Table of ionisation energy, layer spacing and band gap for sheets that contain germanium

The ionisation energy, layer spacing and band gap of 6 sheets that contain germanium were calculated with PBE+D3(BJ) in VASP and are tabulated below.

| crystal | form | ionisation energy (eV) | layer spacing (Å) | band gap (eV) |
|---|---|---|---|---|
| GaGeTe | 2 layers | 4.665 | 11.54 | 0.528 |
| Ge2CO2 | 3 layers | 7.524 | 6.23 | 1.526 |
| GeSnS4 | 2 layers | 6.443 | 5.80 | 0.867 |
| GeSnSe2S2 | 2 layers | 5.801 | 5.89 | 0.236 |
| CdGeBr6 | 2 layers | 6.913 | 6.13 | 1.401 |
| GeS2 | 3 layers | 5.621 | 5.45 | 1.226 |

Of the crystals listed, Ge2CO2 has the largest band gap (1.526 eV) and GeSnSe2S2 the smallest band gap (0.236 eV). Band gap and ionisation energy tend to rise together, a larger band gap mostly going with a higher ionisation energy. Although the band gap of GaGeTe is larger than that of GeSnSe2S2 (0.528 eV against 0.236 eV), its ionisation energy is lower (4.665 eV against 5.801 eV).